## Worked example on point defects in crystals that contain ruthenium: distance to the site's neighbours and change in volume per atom

The values in the table were not taken from experiment but calculated with PBE in SIESTA: they gave the distance to the site's neighbours and change in volume per atom of 6 point defects in crystals that contain ruthenium.

| crystal | crystal structure | defect | mean distance to neighbours (Å) | change in volume (%) |
|---|---|---|---|---|
| TiRuO4 | Cmmm | 12.5% N | 1.9757 | 2.8 |
| Sr2HfRuO6 | I4/m | 16.7% N | 2.0094 | 1.1 |
| Ir3RuO8 | Cmmm | 6.25% F | 2.1037 | 1.2 |
| RuWO4 | Cmmm | 12.5% P | 2.2641 | 10.2 |
| Nb3RuN4 | P3m1 | 8.33% Sn, −0.75% biaxial strain in the (0001) plane | 2.5481 | 4.5 |
| PdRuSi2 | Pmn2_1 | 12.5% Zn | 2.5936 | 0.8 |

Knowing the change in volume per atom of a crystal in this set did not tell us much about its distance to the site's neighbours. The largest change in volume per atom in the table belonged to RuWO4 with 12.5% P, at 10.2 %, while PdRuSi2 with 12.5% Zn had the smallest change in volume per atom, at 0.8 %.